### Calculated product of resistivity and mean free path, lattice parameter a and minimum optical phonon frequency for crystals of space group F-43m

The table below lists product of resistivity and mean free path, lattice parameter a and minimum optical phonon frequency for 7 crystals of space group F-43m. All values were calculated with PBE in VASP.

```
crystal   resistivity × mean free path (×10⁻¹⁶ Ω m²)  a (Å)  min. optical phonon at Γ (cm⁻¹)
AlCd2Ag                                          7.9  6.865                             65.2
Li2GaAu                                          9.2  6.234                            123.9
AlNiWMo                                         10.0  6.136                            170.3
TiCoPtMo                                         9.4  6.103                            143.4
AlCoAgRu                                         9.6  6.090                            140.4
Li2GaPt                                          8.8  6.066                            144.7
Li2GaRh                                          9.8  5.994                            173.3
```

The largest product of resistivity and mean free path belongs to AlNiWMo, with 10.0 ×10⁻¹⁶ Ω m². The smallest belongs to AlCd2Ag, with 7.9 ×10⁻¹⁶ Ω m². Crystals with a larger product of resistivity and mean free path mostly have a higher minimum optical phonon frequency as well. It is a tendency, not a strict rule. Compare AlCoAgRu with Li2GaPt. AlCoAgRu has the larger product of resistivity and mean free path of the two, 9.6 ×10⁻¹⁶ Ω m² against 8.8 ×10⁻¹⁶ Ω m². Its minimum optical phonon frequency is still lower, 140.4 cm⁻¹ against 144.7 cm⁻¹.